For each of 10 crystals of space group P-6m2 that contain arsenic, elastic constant C44, minimum optical phonon frequency and transverse speed of sound are given. These were obtained with PET-OMAD-S, run in UPET.

| crystal | C44 (GPa) | min. optical phonon at Γ (cm⁻¹) | transverse speed of sound (km/s) |
|---|---|---|---|
| Mo2BAs | 184.7 | 202 | 4.01 |
| Mo2AsN | 121.2 | 163 | 3.63 |
| Mo2SbAs | 138.7 | 152 | 3.03 |
| Pd2BiAs | 20.2 | 83 | 1.05 |
| BaPdAs | 22.0 | 72 | 1.65 |
| BaAgAs | 20.1 | 71 | 2.02 |
| TaNb5As6 | 153.4 | 63 | 3.16 |
| LaSb2As3 | 46.5 | 49 | 1.96 |
| KSn2AsBr2 | 16.1 | 43 | 1.50 |
| BaNaAs | 9.2 | 22 | 1.71 |

At 4.01 km/s, the transverse speed of sound of Mo2BAs is the highest in the table. The lowest is that of Pd2BiAs, at 1.05 km/s. A tendency is seen: as the transverse speed of sound rises, the elastic constant C44 mostly rises with it. Compare BaNaAs (transverse speed of sound 1.71 km/s, elastic constant C44 9.2 GPa) with Pd2BiAs (transverse speed of sound 1.05 km/s, elastic constant C44 20.2 GPa). BaNaAs has the higher transverse speed of sound, yet the lower elastic constant C44. A mean transverse speed of sound of 3.56 km/s is found for the 3 crystals that contain molybdenum, against 1.86 km/s for the rest.